Data set of crystals of space group I4/mcm with linear thermal expansion coefficient at 300 K, Poisson's ratio and elastic constant C11

The data set covers 16 crystals of space group I4/mcm. For each of them it gives the linear thermal expansion coefficient at 300 K, Poisson's ratio and elastic constant C11, calculated with PET-OMAD-S using UPET 0.3.1.

| crystal | linear thermal expansion at 300 K (×10⁻⁶/K) | Poisson's ratio | C11 (GPa) |
|---|---|---|---|
| KHF2 | 44 | 0.287 | 51 |
| InTlTe2 | 29 | 0.269 | 34 |
| KAuF4 | 29 | 0.310 | 30 |
| CsInSe2 | 27 | 0.258 | 35 |
| KInTe2 | 21 | 0.251 | 30 |
| Al2Cu | 18 | 0.344 | 151 |
| Hf2Ge | 11 | 0.251 | 203 |
| Ni2B | 10 | 0.328 | 410 |
| Hf2Si | 10 | 0.244 | 218 |
| Ti2Fe | 10 | 0.414 | 178 |
| BaZrO3 | 9 | 0.287 | 252 |
| Ta2Co | 8 | 0.348 | 311 |
| Ta2Si | 8 | 0.295 | 293 |
| Mn2B | 8 | 0.268 | 515 |
| Ta2Be | 8 | 0.259 | 282 |
| Zr2Fe | 7 | 0.400 | 172 |

Across the table, a smaller linear thermal expansion coefficient at 300 K is mostly found in crystals whose elastic constant C11 is higher. Not every pair follows this. Ni2B has a higher elastic constant C11 than Zr2Fe, 410 GPa against 172 GPa, yet its linear thermal expansion coefficient at 300 K is larger: 10 ×10⁻⁶/K against 7 ×10⁻⁶/K.